Listed here are maximum atomic spin moment and volume per atom for 17 crystals that contain vanadium. They were obtained from calculations with VASP at the PBE level.

```
crystal	max. spin moment of an atom (μB)	volume per atom (Å³)
Sc2VC4 (Ibam)	0.33	11.5
VO2 (Imma)	1.05	16.1
Sr4V3O10 (I4/mmm)	0.43	12.3
V9SiGe2 (P-4m2)	0.00	13.3
V3Mn2Ga6 (Pmmn)	2.45	14.4
VPt2Si3 (Pmc2_1)	0.00	14.5
VMnGa5 (Cmmm)	2.47	15.3
VF2 (fluorite)	2.74	11.6
LiV8Ag3 (P4/mmm)	0.00	15.1
LuV4P2 (P4_2/mnm)	0.00	14.8
Lu3V3Sb4 (I-43d)	2.48	25.1
V2Pd3Rh3 (P6_3/mmc)	0.49	14.2
HfNbV2O8 (C2/m)	1.43	11.3
V2Al3Cu2Ge5 (Cmcm)	0.00	16.1
ScVC2 (P6_3/mmc)	0.00	10.7
BaVO3 (cubic perovskite)	0.34	12.3
V11CrB8 (P2/m)	0.00	9.8
```

No clear dependence of the volume per atom on the maximum atomic spin moment can be read from the table. A similar maximum atomic spin moment does not imply a similar volume per atom: VMnGa5 and Lu3V3Sb4 have maximum atomic spin moments of 2.47 μB and 2.48 μB, but volumes per atom of 15.3 Å³ and 25.1 Å³.